**The Debye temperature and lattice parameter a of crystals of the Cu3Au type**

For 16 crystals of the Cu3Au type, the table gives the Debye temperature and lattice parameter a as calculated with PET-OMAD-S in UPET.

| crystal | elastic Debye temperature (K) | a (Å) |
|---|---|---|
| TaCo3 | 494 | 3.5882 |
| Ti3Al | 421 | 4.0085 |
| Pd3Ru | 391 | 3.8426 |
| ZrPd3 | 371 | 3.9680 |
| Al3Ag | 346 | 4.0282 |
| ScPd3 | 337 | 3.9463 |
| Pt3Ru | 331 | 3.8760 |
| Al3Ir | 329 | 3.8522 |
| NiW3 | 275 | 3.8634 |
| Li3Ag | 239 | 4.0293 |
| Ag3Pt | 238 | 4.0054 |
| LaIn3 | 211 | 4.7013 |
| HgPd3 | 211 | 3.9710 |
| CdAu3 | 138 | 4.1177 |
| SrPb3 | 137 | 4.9436 |
| CaLa3 | 126 | 5.2294 |

The lattice parameter a of CaLa3, 5.2294 Å, is the largest in the table, and that of TaCo3, 3.5882 Å, is the smallest. A higher Debye temperature mostly goes with a smaller lattice parameter a. The tendency does not hold for Ti3Al and Al3Ir: the Debye temperature of Ti3Al is higher (421 K against 329 K), but its lattice parameter a, 4.0085 Å, is larger than that of Al3Ir, 3.8522 Å.